## Net spin moment per atom and degree of spin polarisation near the Fermi level of crystals of two elements

Here we compare 12 crystals of two elements by their net spin moment per atom and degree of spin polarisation near the Fermi level. Every value comes from an optB88-vdW calculation in VASP. We take the structures as relaxed with PBEsol and do not relax them again.

```
crystal    structure  net moment per atom (μB)  degree of spin polarisation (%)
MnSi        P6_3/mmc                     0.952                                7
MnB             Cmcm                     0.807                               18
ZrFe2    cubic Laves                     0.926                               19
FeIr7          Fm-3m                     0.397                               23
Co3Ge2         P-6m2                     0.361                               26
La2Co3          Cmce                     0.317                               27
Fe2Si       P6_3/mmc                     1.030                               41
CoAg            P3m1                     0.811                               51
CoPt         WC type                     1.074                               64
FeCo          P2_1/m                     2.108                               64
CoCu         WC type                     0.751                               66
NiPd            C2/m                     0.496                               70
```

The degree of spin polarisation near the Fermi level and the net spin moment per atom show no clear relation in this table. The mean degree of spin polarisation near the Fermi level reaches 50 % in the 6 crystals that contain cobalt and 30 % in the remaining crystals.